## Crystals of space group R-3m that contain selenium and their calculated formation energy, band gap, density and lattice parameter a

Listed below are the formation energy, band gap, density and lattice parameter a of 6 crystals of space group R-3m that contain selenium. The values were calculated with VASP at the SCAN level.

| crystal | formation energy (eV/atom) | band gap (eV) | density (g/cm³) | a (Å) |
|---|---|---|---|---|
| Sc2TeSe | -1.506 | 0.000 | 5.387 | 3.999 |
| Sc2PSe | -1.830 | 0.000 | 4.237 | 3.785 |
| Sc2GeSe | -1.396 | 0.000 | 4.820 | 3.864 |
| Sc2SeS | -1.966 | 0.000 | 4.384 | 3.762 |
| Pb8TeSeS6 | -0.591 | 0.621 | 7.755 | 4.268 |
| ScAuSe2 | -1.167 | 0.977 | 6.389 | 3.969 |

The upper end of the lattice parameter a range is occupied by Pb8TeSeS6 (4.268 Å) and the lower end by Sc2SeS (3.762 Å). Crystals with a larger lattice parameter a tend to show a higher density as well. One counterexample is found in Sc2TeSe, whose lattice parameter a is larger than that of ScAuSe2 (3.999 Å against 3.969 Å) while its density is lower (5.387 g/cm³ against 6.389 g/cm³).